## Transverse speed of sound and maximum zone-centre phonon frequency without LO shift of crystals of three elements

The table lists the transverse speed of sound and maximum zone-centre phonon frequency without LO shift of 12 crystals of three elements, calculated with PBEsol in the unnamed plane-wave code.

```
crystal           transverse speed of sound (km/s)  max. phonon at Γ, no LO shift (cm⁻¹)
TiMo3N4 (P-6m2)                              5.230                                 637.2
Ti3Nb3Si4 (Amm2)                             4.430                                 476.2
NbSiC2 (P6_3mc)                              4.053                                 705.5
Zr2AlSi2 (Immm)                              4.033                                 440.6
Ta2W3C5 (P-6m2)                              3.901                                 733.9
Al5InP6 (P31m)                               3.829                                 443.6
Al6SbAs5 (P3m1)                              3.121                                 381.2
Ga6SbAs5 (P3m1)                              2.683                                 266.4
Al2CuAg (P-6m2)                              2.580                                 291.2
Sc2GaAg (P4/mmm)                             2.557                                 240.9
GaIn2Sb3 (P3m1)                              2.005                                 203.6
NbInS4 (I-4)                                 1.640                                 417.9
```

The maximum zone-centre phonon frequency without LO shift peaks at 733.9 cm⁻¹ for Ta2W3C5 and bottoms out at 203.6 cm⁻¹ for GaIn2Sb3. The table shows a tendency for the maximum zone-centre phonon frequency without LO shift to increase with the transverse speed of sound.

Compare Ti3Nb3Si4 with Ta2W3C5: Ti3Nb3Si4 has the higher transverse speed of sound (4.430 km/s versus 3.901 km/s) but the lower maximum zone-centre phonon frequency without LO shift (476.2 cm⁻¹ versus 733.9 cm⁻¹). We split the table: the 3 crystals that contain gallium average 237.0 cm⁻¹ in maximum zone-centre phonon frequency without LO shift, the others 503.0 cm⁻¹.